The following table gives calculated elastic constant C11, shear modulus and minimum optical phonon frequency for 13 crystals of three elements. The calculations used EAM and were carried out in LAMMPS.

```
crystal            C11 (GPa)  shear modulus (GPa)  min. optical phonon at Γ (cm⁻¹)
Co3Ni3Pd (R3)            277                60.87                            137.0
Co2Ni3Cu2 (R3m)          279                70.57                             56.2
CoCuAg2 (P4/mmm)         206                43.16                             92.3
Co2NiCu (P4/mmm)         218                68.80                            198.6
Fe2Co2Ni3 (I4mm)         277                61.32                             91.2
FeCo6Pt (P4/mmm)         217                50.17                            113.7
FePd4Pt3 (I4/mmm)        363                68.53                             71.1
Co5Ag6Au (P3m1)          215                45.39                             22.9
TaFe8W3 (P3m1)           390                98.35                             88.8
Co2NiCu (I4/mmm)         217                68.57                            199.1
AlCo3Cu4 (P3m1)          165                39.94                             33.3
FeNi3Pd2 (P4mm)          221                50.48                             84.7
CoCuPt2 (I-4m2)          266                58.61                            126.6
```

Of the crystals listed, TaFe8W3 has the highest shear modulus (98.35 GPa) and AlCo3Cu4 has the lowest shear modulus (39.94 GPa). The table shows a positive tendency between shear modulus and elastic constant C11. A higher shear modulus mostly comes with a higher elastic constant C11. Co2NiCu (P4/mmm) and Co3Ni3Pd go against this tendency. The shear modulus of Co2NiCu (P4/mmm) (68.80 GPa) is higher than that of Co3Ni3Pd (60.87 GPa), yet its elastic constant C11 (218 GPa) is lower than the elastic constant C11 of Co3Ni3Pd (277 GPa). Group the rows into the 10 crystals that contain cobalt and the rest. The first group has a mean shear modulus of 56.74 GPa, the second a mean of 72.45 GPa.